## Calculated band gap and volume per atom for crystals that contain scandium

Below are band gap and volume per atom of 10 crystals that contain scandium. None of the values is measured. They were computed in Quantum ESPRESSO with PBEsol. The mean atomic mass column needs no calculation. The formula alone fixes it.

| crystal | structure | band gap (eV) | volume per atom (Å³) | mean atomic mass (u) |
|---|---|---|---|---|
| Ba2ScHfO6 | Fm-3m | 0.000 | 14.317 | 59.4 |
| Sc2InBiN4 | P4/mmm | 0.000 | 12.973 | 58.7 |
| Sc4C3N | Pm-3m | 0.000 | 12.082 | 28.7 |
| Sc3Au2Rh | P-3m1 | 0.000 | 18.021 | 105.3 |
| Sc6FeSb2 | P-62m | 0.000 | 21.040 | 63.2 |
| ScInAg2O4 | P-3m1 | 0.806 | 14.045 | 54.9 |
| Li2ScRhO4 | P-3m1 | 1.009 | 11.972 | 28.2 |
| YScIn2N4 | R3m | 1.038 | 12.596 | 52.4 |
| Sc2AlInN4 | P-4m2 | 1.769 | 13.470 | 36.0 |
| ScInN2 | I-42d | 1.832 | 14.759 | 46.9 |

The largest volume per atom belongs to Sc6FeSb2, at 21.040 Å³. The smallest belongs to Li2ScRhO4, at 11.972 Å³. The mean atomic mass and the volume per atom tend to rise together. Crystals with a higher mean atomic mass mostly have a larger volume per atom.

The trend fails for Sc2InBiN4 and ScInN2. By mean atomic mass, Sc2InBiN4 is ahead: 58.7 u against 46.9 u. By volume per atom, the result is smaller for Sc2InBiN4: 12.973 Å³ against 14.759 Å³. The 5 crystals that contain nitrogen have a mean volume per atom of 13.176 Å³. The others average 15.879 Å³.

PBEsol band gaps usually come out smaller than measured ones. The results do not establish that every crystal can be made. Some exist only on paper.